SevenNet 0.13.0 calculations with SevenNet-l3i5 supplied the formation energy, Poisson's ratio, density and mean nearest-neighbour distance of the 10 crystals that contain carbon tabulated below.

| crystal | structure | formation energy (eV/atom) | Poisson's ratio | density (g/cm³) | mean nearest-neighbour distance (Å) |
|---|---|---|---|---|---|
| Hf2TaC2N | P-3m1 | -1.22 | 0.2796 | 13.5 | 2.27 |
| TiTaNbC3 | Imm2 | -0.74 | 0.2505 | 9.0 | 2.21 |
| HfCrCN | R3m | -0.71 | 0.3821 | 10.1 | 2.15 |
| VWCN | P3m1 | -0.49 | 0.2759 | 11.1 | 2.13 |
| Hf3V3Al6C10 | P-3m1 | -0.44 | 0.2446 | 6.7 | 2.08 |
| HfWC | P3m1 | -0.40 | 0.3465 | 14.6 | 2.16 |
| Hf3W3Si2C4 | P3m1 | -0.39 | 0.3459 | 12.3 | 2.30 |
| LaCo2C2 | I4/mmm | -0.22 | 0.3441 | 7.4 | 2.16 |
| MoSiC2 | P6_3mc | 0.20 | 0.3907 | 5.3 | 1.92 |
| WSiC2 | P6_3mc | 0.22 | 0.3698 | 8.6 | 1.92 |

In most cases, a crystal whose density is higher also has a larger mean nearest-neighbour distance. Against the trend, VWCN combines a higher density than LaCo2C2 (11.1 g/cm³ versus 7.4 g/cm³) with a smaller mean nearest-neighbour distance (2.13 Å versus 2.16 Å).